Crystals that contain magnesium: calculated band gap, effective hole mass, effective electron mass and mean nearest-neighbour distance

This screening covered 8 crystals that contain magnesium. Their band gap, effective hole mass, effective electron mass and mean nearest-neighbour distance were computed with r2SCAN in the unnamed code and are collected in the table.

\begin{tabular}{lrrrrr}
\hline
crystal & structure & band gap (eV) & hole mass (mₑ) & electron mass (mₑ) & mean nearest-neighbour distance (Å) \\
\hline
MgSn3C4N8 & R-3m & 0.87 & 0.543 & 0.556 & 1.529 \\
Mg2SiGeN4 & P2\_1 & 4.06 & 1.614 & 0.315 & 1.849 \\
MgCdH3F & Amm2 & 2.36 & 0.698 & 0.436 & 1.935 \\
MgBe3Te2S2 & R3m & 2.09 & 0.388 & 0.405 & 2.304 \\
MgZnSiGeP4 & I-4 & 1.58 & 0.342 & 0.490 & 2.317 \\
MgCuAgSiSe4 & I-4 & 1.14 & 0.429 & 0.160 & 2.393 \\
Mg2ZnCdSe4 & P3m1 & 1.88 & 0.483 & 0.160 & 2.541 \\
MgCd4Te4Se & R3m & 1.03 & 0.276 & 0.128 & 2.772 \\
\hline
\end{tabular}

- There is a general trend for the mean nearest-neighbour distance to fall as the effective electron mass rises, although it does not hold for every crystal.
- The rule does not hold for every pair. Although MgZnSiGeP4 has the larger effective electron mass (0.490 mₑ, compared with 0.315 mₑ for Mg2SiGeN4), its mean nearest-neighbour distance of 2.317 Å is larger than the 1.849 Å of Mg2SiGeN4.
- The largest mean nearest-neighbour distance in the table, 2.772 Å, is found for MgCd4Te4Se. At the other end, MgSn3C4N8 has the smallest mean nearest-neighbour distance, 1.529 Å.